Comparison of volume per atom and Young's modulus across crystals of space group R3

All 10 crystals of space group R3 in the table were calculated in UPET with PET-OMat-S, and the volume per atom and Young's modulus given are the resulting values.

| crystal | volume per atom (Å³) | Young's modulus (GPa) |
|---|---|---|
| CrCo3Si4 | 11.303 | 261 |
| Al2Ga3InN6 | 11.986 | 254 |
| V3CrO6 | 10.641 | 212 |
| Co3MoSi3Ge | 12.473 | 207 |
| V3NiSi4 | 12.907 | 204 |
| SrScMnFeO6 | 11.462 | 194 |
| Ir3RuSn4 | 17.790 | 135 |
| Zr3Nb3SnSb | 20.568 | 75 |
| Pd4Te3S5 | 20.139 | 53 |
| Y3Au3Se4S2 | 26.712 | 35 |

Broadly speaking, crystals whose Young's modulus is higher mostly have a smaller volume per atom. Comparing Co3MoSi3Ge and SrScMnFeO6 shows an exception. The Young's modulus is higher for Co3MoSi3Ge (207 GPa) than for SrScMnFeO6 (194 GPa). The volume per atom, however, is larger for Co3MoSi3Ge (12.473 Å³) than for SrScMnFeO6 (11.462 Å³).